Computed effective hole mass, mean nearest-neighbour distance and band gap of crystals that contain nitrogen

Calculations with revTPSS in VASP 6.6.1 supplied the effective hole mass, mean nearest-neighbour distance and band gap shown for the 7 crystals that contain nitrogen in this table.

```
crystal    structure  hole mass (mₑ)  mean nearest-neighbour distance (Å)  band gap (eV)
MgGeN2        P2_1/c           0.868                                 1.91          2.478
Al2GaN3       I4/mmm           0.726                                 2.03          2.689
ScBN2           P3m1           1.125                                 1.70          2.017
AlN      zinc blende           0.636                                 1.90          3.222
TaNbN2            C2           0.171                                 2.21          0.452
Sc3GaN4        P-43m           2.469                                 2.05          1.927
CaZn2N2        P-3m1           0.236                                 2.17          0.645
```

The band gap and the mean nearest-neighbour distance largely move against each other, and a smaller mean nearest-neighbour distance is found mostly among the crystals whose band gap is larger. Compare Al2GaN3 with ScBN2. The former has the larger band gap, 2.689 eV against 2.017 eV, but its mean nearest-neighbour distance is larger, 2.03 Å against 1.70 Å. No crystal here exceeds AlN in band gap, and none falls below TaNbN2, whose value of 0.452 eV compares with 3.222 eV for AlN.